For 8 point defects in crystals that contain oxygen I have computed the gap between filled and empty levels and maximum atomic spin moment with vdW-DF-cx, using SIESTA 5.4.2. The results are collected in the table below. The crystal structures used here had previously been relaxed with PBEsol.

| crystal | crystal structure | defect | gap between filled and empty levels (eV) | max. spin moment of an atom (μB) |
|---|---|---|---|---|
| Na3VO4 | I-42m | Mo-doped, cell of 32 atoms | 0.36 | 0.58 |
| NiO | R-3m | O vacancy, cell of 27 atoms | 0.37 | 1.27 |
| KYSO | Pmm2 | K vacancy, cell of 31 atoms | 0.32 | 0.41 |
| BPO4 | I-4 | P vacancy, cell of 29 atoms | 0.12 | 0.24 |
| RbSn2P3O12 | R-3 | Bi-doped, cell of 36 atoms | 0.24 | 0.14 |
| CaCdC2O6 | R-3 | B-doped, cell of 40 atoms | 0.00 | 0.20 |
| LiMnPO4 | I-4 | Co-doped, cell of 35 atoms | 1.08 | 4.56 |
| MgZnO2 | P-6m2 | Cu-doped, cell of 32 atoms | 0.41 | 0.58 |

On the whole, crystals with a larger maximum atomic spin moment also have a larger gap between filled and empty levels, although the rule is not without exceptions. I note an exception in the O vacancy in NiO and Cu-doped MgZnO2. Although the O vacancy in NiO has a larger maximum atomic spin moment (1.27 μB) than Cu-doped MgZnO2 (0.58 μB), its gap between filled and empty levels of 0.37 eV is smaller than the 0.41 eV found for Cu-doped MgZnO2.